The table lists substitution energy and density of states near the Fermi level for 11 point defects in crystals that contain germanium, calculated with PBE in VASP 6.6.1.

```
crystal      crystal structure                      defect  substitution energy (eV)  DOS within 0.4 eV of the Fermi level (states/eV per atom)
PdPtSiGe                P2_1/m  Bi-doped, cell of 32 atoms                       1.2                                                       0.31
Ge7C                     P-43m   O-doped, cell of 32 atoms                      -2.3                                                       0.21
NaAlGe                  P4/nmm  Cu-doped, cell of 24 atoms                       0.9                                                       0.23
BeGeAs2                    R3m   B-doped, cell of 28 atoms                       1.2                                                       0.12
Si2Ge3Sn                  P3m1  In-doped, cell of 24 atoms                       0.3                                                       0.14
Si2GeC                     R3m  As-doped, cell of 28 atoms                      -0.1                                                       0.23
Co2Ni2Si7Ge               Fmm2  Cu-doped, cell of 24 atoms                       1.0                                                       0.32
Si3GeSn2C4                P3m1   P-doped, cell of 40 atoms                      -0.6                                                       0.11
FeCu2GeS4                I-42m  Nb-doped, cell of 32 atoms                      -0.9                                                       0.37
Si5GeC4                   Imm2  Ga-doped, cell of 30 atoms                       0.5                                                       0.06
GePb2C                     R3m   B-doped, cell of 28 atoms                      -1.3                                                       0.28
```

At 0.37 states/eV per atom, the density of states near the Fermi level of Nb-doped FeCu2GeS4 is the highest density of states near the Fermi level in the table. At 0.06 states/eV per atom, that of Ga-doped Si5GeC4 is the lowest density of states near the Fermi level. The density of states near the Fermi level does not follow the substitution energy in any clear way here.

Defect energies are for neutral defects, with atoms exchanged with the pure elements.